For this sheet I ran PBEsol calculations in VASP 6.6.1 on 8 crystals of space group P-3m1. The table gives the resulting densities. I obtained the mean atomic mass from the formula of each crystal, not from the calculations.

```
crystal   mean atomic mass (u)  density (g/cm³)
ZnCd2Te3                   112             7.28
Ru                         101            12.58
LiTaSe2                     86             8.11
Ni                          59             9.38
K2LiBr3                     54             3.04
V2N3                        29             5.76
RhB2N3                      28             6.39
Mg2NCl                      25             2.82
```

In most cases, the crystal with the higher density also has the higher mean atomic mass. The tendency does not hold for Ni and ZnCd2Te3: although the density of Ni (9.38 g/cm³) is higher than that of ZnCd2Te3 (7.28 g/cm³), the mean atomic mass of Ni (59 u) is lower than that of ZnCd2Te3 (112 u). The volume per atom explains this. For ZnCd2Te3 it is 25.60 Å³, for Ni only 10.39 Å³, which outweighs the heavier atoms of ZnCd2Te3 and makes ZnCd2Te3 the less dense crystal. A further exception is RhB2N3 against K2LiBr3: RhB2N3 has the higher density (6.39 g/cm³ versus 3.04 g/cm³), but its mean atomic mass is lower, at 28 u compared with 54 u. Density is mean atomic mass over volume per atom. The mean mass is higher for K2LiBr3, but its volume per atom of 29.58 Å³ exceeds the 7.21 Å³ of RhB2N3 by enough to make K2LiBr3 less dense. Among these crystals, the density of Ru is highest, at 12.58 g/cm³, while that of Mg2NCl is lowest, at 2.82 g/cm³.